The following table reports calculated values of the lattice parameter a, maximum zone-centre phonon frequency without LO shift and minimum optical phonon frequency for 14 crystals of space group P-31m that contain oxygen, obtained at the PET-OMat-S level in UPET.

| crystal | a (Å) | max. phonon at Γ, no LO shift (cm⁻¹) | min. optical phonon at Γ (cm⁻¹) |
|---|---|---|---|
| Al2MoO6 | 4.80 | 793 | 254.0 |
| CrP2O6 | 4.54 | 838 | 210.0 |
| MnAs2O6 | 4.89 | 698 | 158.0 |
| PdAs2O6 | 4.92 | 678 | 143.2 |
| PtAs2O6 | 4.95 | 608 | 129.0 |
| CdAs2O6 | 4.93 | 704 | 123.6 |
| SrNi2O6 | 4.87 | 593 | 122.7 |
| SrAs2O6 | 4.95 | 709 | 115.3 |
| SrSb2O6 | 5.35 | 632 | 113.4 |
| SrPt2O6 | 5.30 | 614 | 111.8 |
| HgAs2O6 | 4.96 | 690 | 95.1 |
| SrBi2O6 | 5.66 | 546 | 81.9 |
| CdBi2O6 | 5.62 | 534 | 65.9 |
| Tl2MoO6 | 5.50 | 710 | 26.5 |

In most of these crystals a higher minimum optical phonon frequency is matched by a smaller lattice parameter a, although this holds as a tendency rather than a rule. One departure from the trend concerns PdAs2O6 and SrNi2O6. Although the minimum optical phonon frequency of PdAs2O6 is higher, at 143.2 cm⁻¹ compared with 122.7 cm⁻¹, its lattice parameter a is larger, 4.92 Å against 4.87 Å. The comparison of SrSb2O6 with HgAs2O6 also breaks the pattern: with 113.4 cm⁻¹ against 95.1 cm⁻¹, SrSb2O6 has the higher minimum optical phonon frequency of the two, while its lattice parameter a (5.35 Å) is larger than that of HgAs2O6 (4.96 Å). In the sequence SrAs2O6 4.95 Å, SrSb2O6 5.35 Å, SrBi2O6 5.66 Å, which differs only in one element taken from successive rows of a group, the lattice parameter a increases monotonically.